## Crystals of space group P-4m2: minimum direct gap and mean nearest-neighbour distance

Listed below are 11 crystals of space group P-4m2 with their minimum direct gap and mean nearest-neighbour distance. The values were calculated in VASP 6.6.1 at the r2SCAN level. No calculation was needed for the mean atomic mass, which followed from the formula.

```
crystal    minimum direct gap (eV)  mean atomic mass (u)  mean nearest-neighbour distance (Å)
Si3SnO8                        4.3                  27.6                                1.629
TaAlO4                         3.5                  45.3                                1.904
Mg2TeSe                        2.5                  63.8                                2.647
AlInB2N4                       2.2                  27.4                                1.737
HfSn3O8                        2.2                  55.2                                2.027
Al2GaInP4                      2.0                  45.3                                2.393
AlGa2InP4                      1.8                  50.6                                2.392
Zr3HfSe8                       0.7                  90.3                                2.671
HgZnTe2                        0.5                 130.3                                2.708
HgCdTe2                        0.3                 142.1                                2.842
GaIn3N4                        0.2                  58.8                                2.094
```

Where the mean atomic mass was higher, the minimum direct gap was usually smaller. The tendency did not hold for Mg2TeSe and Al2GaInP4. Mg2TeSe had a mean atomic mass of 63.8 u and a minimum direct gap of 2.5 eV, while Al2GaInP4 had 45.3 u and 2.0 eV, so the higher mean atomic mass came with the larger minimum direct gap. Of the crystals in the table, Si3SnO8 had the largest minimum direct gap, at 4.3 eV, and GaIn3N4 the smallest, at 0.2 eV.